Table of density and mean nearest-neighbour distance for crystals of two elements

This table holds calculated density and mean nearest-neighbour distance for 6 crystals of two elements. The method was rVV10+SOC, run in the unnamed code. The mean atomic mass is not a calculated result. It follows from the formula.

| crystal | structure | density (g/cm³) | mean nearest-neighbour distance (Å) | mean atomic mass (u) |
|---|---|---|---|---|
| SiGe | P3m1 | 3.76 | 2.4335 | 50.4 |
| AlNi | CsCl type | 5.84 | 2.5098 | 42.8 |
| AlCu | P4/mmm | 5.55 | 2.6093 | 45.3 |
| AlPt | CsCl type | 12.28 | 2.6917 | 111.0 |
| PbS | rock salt | 7.28 | 3.0103 | 119.6 |
| PbSe | rock salt | 7.86 | 3.1147 | 143.1 |

In most pairs of crystals, the one with the larger mean nearest-neighbour distance also has the higher density. Check AlCu and AlNi for yourself. AlCu has the larger mean nearest-neighbour distance (2.6093 Å, against 2.5098 Å for AlNi), yet its density (5.55 g/cm³) is lower than that of AlNi (5.84 g/cm³). For AlPt, the density is 12.28 g/cm³. No other crystal here reaches that. At the other end stands SiGe, with 3.76 g/cm³.